### Data on crystals that contain magnesium: formation energy, density and bulk modulus

The table below lists the formation energy, density and bulk modulus of 14 crystals that contain magnesium, all calculated with PBE in VASP 6.6.1.

| crystal | formation energy (eV/atom) | density (g/cm³) | bulk modulus (GPa) |
|---|---|---|---|
| LiMg (CsCl type) | -0.0660 | 1.287 | 25.9 |
| Mg4N (Pm-3m) | -0.1929 | 2.150 | 62.3 |
| Mg3HgS4 (P3m1) | -1.0905 | 3.475 | 54.1 |
| Mg2Sn (antifluorite) | -0.1918 | 3.520 | 40.8 |
| MgSc2SiO6 (P-6m2) | -2.9339 | 3.595 | 157.4 |
| Mg3Cd3TeSe2S3 (P31m) | -0.8989 | 3.985 | 47.0 |
| MgCd3SeS3 (P3m1) | -0.8073 | 4.241 | 51.7 |
| Mg3Zn2O5 (C2/m) | -2.1584 | 4.791 | 157.0 |
| MgSnN2 (P3m1) | -0.2436 | 4.916 | 113.8 |
| Mg3Bi2 (P-3m1) | -0.2217 | 5.709 | 36.8 |
| MgPb2Se3 (P-3m1) | -0.7550 | 6.936 | 51.0 |
| MgHf2O5 (Cmcm) | -3.3522 | 7.126 | 151.5 |
| LiMgOs2O6 (R32) | -1.4141 | 8.048 | 188.6 |
| MgOsO3 (R-3c) | -1.4789 | 8.134 | 200.0 |

Of all the crystals in the table, MgOsO3 shows the highest bulk modulus (200.0 GPa) and LiMg the lowest (25.9 GPa). There is a general tendency for the formation energy to be lower in crystals whose bulk modulus is higher.

Mg4N and Mg3Cd3TeSe2S3 go against this: Mg4N has the higher bulk modulus of the two (62.3 GPa against 47.0 GPa), yet its formation energy is higher (-0.1929 eV/atom against -0.8989 eV/atom). LiMgOs2O6 and MgHf2O5 likewise depart from the tendency, since LiMgOs2O6 has the higher bulk modulus (188.6 GPa versus 151.5 GPa) while its formation energy of -1.4141 eV/atom is higher than the -3.3522 eV/atom found for MgHf2O5. For the 5 crystals that contain oxygen, the mean bulk modulus comes to 170.9 GPa, and for the others to 53.7 GPa.